Band gap, formation energy and mean nearest-neighbour distance across a set of crystals of space group P6_3/mmc

For 6 crystals of space group P6_3/mmc I calculated the band gap, formation energy and mean nearest-neighbour distance with AM05, using SIESTA 5.4.2. The results are in the table.

| crystal | band gap (eV) | formation energy (eV/atom) | mean nearest-neighbour distance (Å) |
|---|---|---|---|
| AlN | 3.59 | -1.4066 | 1.911 |
| TiMoN2 | 0.00 | -1.2972 | 2.134 |
| YN | 0.62 | -1.8698 | 2.310 |
| LaN | 0.27 | -1.4739 | 2.479 |
| InCu2 | 0.00 | 0.0876 | 2.571 |
| ScRu2 | 0.00 | -0.3392 | 2.659 |

Crystals with a higher formation energy mostly had a smaller band gap. This did not hold for AlN compared with YN. With a higher formation energy of -1.4066 eV/atom against -1.8698 eV/atom, AlN still had a larger band gap, 3.59 eV against 0.62 eV. With AM05, calculated band gaps tend to come out smaller than the measured values.